# Table of electron affinity, minimum direct gap and ionisation energy for sheets that contain hydrogen

Listed here are 6 sheets that contain hydrogen with their electron affinity, minimum direct gap and ionisation energy. The values were calculated with LDA, using Quantum ESPRESSO. Before these calculations, the structures were relaxed with r2SCAN+D3(BJ).

| crystal | form | electron affinity (eV) | minimum direct gap (eV) | ionisation energy (eV) |
|---|---|---|---|---|
| AlHO2 | 2 layers | 1.398 | 4.488 | 5.886 |
| ScHO2 | 2 layers | 1.315 | 4.250 | 5.566 |
| LiHO | 5 layers | 1.210 | 3.918 | 5.128 |
| ZnCdH4O4 | 2 layers | 2.189 | 2.093 | 4.232 |
| SiH | 5 layers | 3.341 | 2.042 | 5.237 |
| CdH2O2 | 4 layers | 2.753 | 1.737 | 4.445 |

On the whole, the electron affinity is smaller where the minimum direct gap is larger. One exception is AlHO2: its minimum direct gap of 4.488 eV is larger than the 3.918 eV of LiHO, but its electron affinity, 1.398 eV, is larger than that of LiHO, 1.210 eV. In this table the largest minimum direct gap belongs to AlHO2 (4.488 eV) and the smallest to CdH2O2 (1.737 eV).